The table lists substitution energy, distance to the site's neighbours and change in volume per atom for 13 point defects in crystals that contain titanium. All values were calculated with r2SCAN in the unnamed code.

```json
[
  {"crystal": "Ti2N", "crystal structure": "I4_1/amd", "defect": "Se-doped, cell of 30 atoms", "substitution energy (eV)": 4.939, "mean distance to neighbours (Å)": 2.33, "change in volume (%)": 5.1},
  {"crystal": "Ti2InN", "crystal structure": "P6_3/mmc", "defect": "Se-doped, cell of 32 atoms", "substitution energy (eV)": 3.940, "mean distance to neighbours (Å)": 2.37, "change in volume (%)": 4.6},
  {"crystal": "TiSe", "crystal structure": "NiAs type", "defect": "I-doped, cell of 36 atoms", "substitution energy (eV)": 2.343, "mean distance to neighbours (Å)": 2.84, "change in volume (%)": 1.9},
  {"crystal": "Ti2Ga", "crystal structure": "P6_3/mmc", "defect": "In-doped, cell of 36 atoms", "substitution energy (eV)": 0.998, "mean distance to neighbours (Å)": 2.88, "change in volume (%)": 1.3},
  {"crystal": "Ti", "crystal structure": "hcp", "defect": "In-doped, cell of 36 atoms", "substitution energy (eV)": -0.513, "mean distance to neighbours (Å)": 2.93, "change in volume (%)": 0.6},
  {"crystal": "ZrHfTiN3", "crystal structure": "Imm2", "defect": "C-doped, cell of 30 atoms", "substitution energy (eV)": 1.371, "mean distance to neighbours (Å)": 2.21, "change in volume (%)": 0.6},
  {"crystal": "TiCoSi", "crystal structure": "P-62m", "defect": "Nb-doped, cell of 27 atoms", "substitution energy (eV)": 0.489, "mean distance to neighbours (Å)": 2.82, "change in volume (%)": 0.4},
  {"crystal": "Zr2HfTiSi4", "crystal structure": "Pm", "defect": "Sc-doped, cell of 32 atoms", "substitution energy (eV)": 0.283, "mean distance to neighbours (Å)": 2.72, "change in volume (%)": 0.0},
  {"crystal": "Ti5Al2C3", "crystal structure": "R-3m", "defect": "Zn-doped, cell of 40 atoms", "substitution energy (eV)": 0.728, "mean distance to neighbours (Å)": 2.97, "change in volume (%)": 0.0},
  {"crystal": "HfTiSe4", "crystal structure": "Pc", "defect": "N-doped, cell of 24 atoms", "substitution energy (eV)": 1.118, "mean distance to neighbours (Å)": 2.00, "change in volume (%)": -0.1},
  {"crystal": "TiTaAl2", "crystal structure": "P2/m", "defect": "Ge-doped, cell of 36 atoms", "substitution energy (eV)": -0.096, "mean distance to neighbours (Å)": 2.87, "change in volume (%)": -0.1},
  {"crystal": "TiAl3", "crystal structure": "Cu3Au type", "defect": "Si-doped, cell of 64 atoms", "substitution energy (eV)": 0.504, "mean distance to neighbours (Å)": 2.77, "change in volume (%)": -0.3},
  {"crystal": "BaTiO3", "crystal structure": "P4mm", "defect": "Y-doped, cell of 40 atoms", "substitution energy (eV)": -0.317, "mean distance to neighbours (Å)": 2.77, "change in volume (%)": -2.1}
]
```

In most cases, the crystal with the higher substitution energy also has the larger change in volume per atom. An exception: N-doped HfTiSe4 has a higher substitution energy than In-doped Ti (1.118 eV against -0.513 eV), yet its change in volume per atom of -0.1 % is smaller than the 0.6 % of In-doped Ti. Splitting the table, the 3 crystals that contain nitrogen average 3.417 eV in substitution energy. The others average 0.554 eV. The defects are neutral. Their energies are for atoms exchanged with the pure elements.